The following data cover 9 crystals that contain arsenic. Their volume per atom and elastic constant C12 were calculated with SevenNet-0, using SevenNet.

```
crystal      structure  volume per atom (Å³)  C12 (GPa)
Nb6AsC5          P-31m                12.648     231.65
ScMn2AlAs         I4mm                15.767      88.66
EuFe2AsP          I4mm                16.222      62.70
GaIn5As2N4        P31m                19.013      66.91
Y4ZnAs4O         P-43m                22.680      46.16
Al3Ga2As4P         R3m                23.048      47.03
AlGa5As5P         P3m1                23.243      45.64
Zn2GeSnAs4         I-4                24.903      44.96
GaIn4Bi3As2      I-4m2                34.091      28.22
```

The values of elastic constant C12 span the interval between GaIn4Bi3As2, with 28.22 GPa, and Nb6AsC5, with 231.65 GPa. On the whole, a higher elastic constant C12 goes with a smaller volume per atom. One departure from the tendency involves GaIn5As2N4 and EuFe2AsP. Although GaIn5As2N4 has the higher elastic constant C12 of the two, at 66.91 GPa against 62.70 GPa, its volume per atom of 19.013 Å³ is larger than the 16.222 Å³ of EuFe2AsP.